The table lists the maximum gap near the Fermi level and maximum atomic spin moment of 8 point defects in crystals that contain silicon. All values come from calculations with PBEsol in GPAW 26.7.0.

| crystal | crystal structure | defect | max. gap near the Fermi level (eV) | max. spin moment of an atom (μB) |
|---|---|---|---|---|
| SiO2 | P3_121 | 16.7% Sb | 2.71 | 0.2 |
| Si3N4 | P6_3/m | close pair of C dopants, cell of 28 atoms | 2.48 | 0.2 |
| Ni2SiO4 | spinel | Al-doped, cell of 28 atoms | 0.57 | 1.6 |
| HfSi5N8 | I-4 | N interstitial, cell of 29 atoms | 1.81 | 0.1 |
| SiGeSn2O8 | C2 | Al-doped, cell of 24 atoms | 2.76 | 0.1 |
| Si2GeN4 | P2_1/m | V-doped, cell of 28 atoms | 1.56 | 0.9 |
| Si4SnC5 | Cm | Si vacancy (site 4 of 4), cell of 29 atoms | 0.59 | 0.2 |
| ZrHfSi2O8 | I-4m2 | B-doped, cell of 36 atoms | 4.46 | 0.1 |

- B-doped ZrHfSi2O8 shows the largest maximum gap near the Fermi level in the table, at 4.46 eV, while Al-doped Ni2SiO4 shows the smallest maximum gap near the Fermi level, at 0.57 eV.
- As a rule, the maximum gap near the Fermi level is smaller where the maximum atomic spin moment is larger, with some exceptions.
- SiO2 with 16.7% Sb runs against this trend. Its maximum atomic spin moment is larger than that of the N interstitial in HfSi5N8 (0.2 μB against 0.1 μB), yet its maximum gap near the Fermi level is larger (2.71 eV against 1.81 eV).